## Computed mean nearest-neighbour distance and band gap for single layers that contain sulfur

The table lists the calculated mean nearest-neighbour distance and band gap of 15 single layers that contain sulfur, obtained with r2SCAN in VASP 6.6.1.

| crystal | mean nearest-neighbour distance (Å) | band gap (eV) |
|---|---|---|
| Mo4TeSe4S3 | 2.4706 | 1.516 |
| ZrHfTe2S2 | 2.6572 | 0.000 |
| ReWSe2S2 | 2.4287 | 0.000 |
| WMo3Te4S4 | 2.5179 | 1.086 |
| In2TeS | 2.6365 | 1.771 |
| Re2MoS6 | 2.3885 | 0.000 |
| W3Se4S2 | 2.4642 | 1.723 |
| Mo4Se7S | 2.4874 | 1.543 |
| In6Te3SeS2 | 2.6582 | 1.794 |
| W3Se5S | 2.4788 | 1.690 |
| Mo4TeSe2S5 | 2.4502 | 1.593 |
| HfSn3Te6S2 | 2.7572 | 0.000 |
| NbWTe3S | 2.5961 | 0.000 |
| TiMoSe2S2 | 2.4598 | 0.000 |
| NbW3Te2Se4S2 | 2.5092 | 0.000 |

For these crystals, band gap and mean nearest-neighbour distance are not clearly related.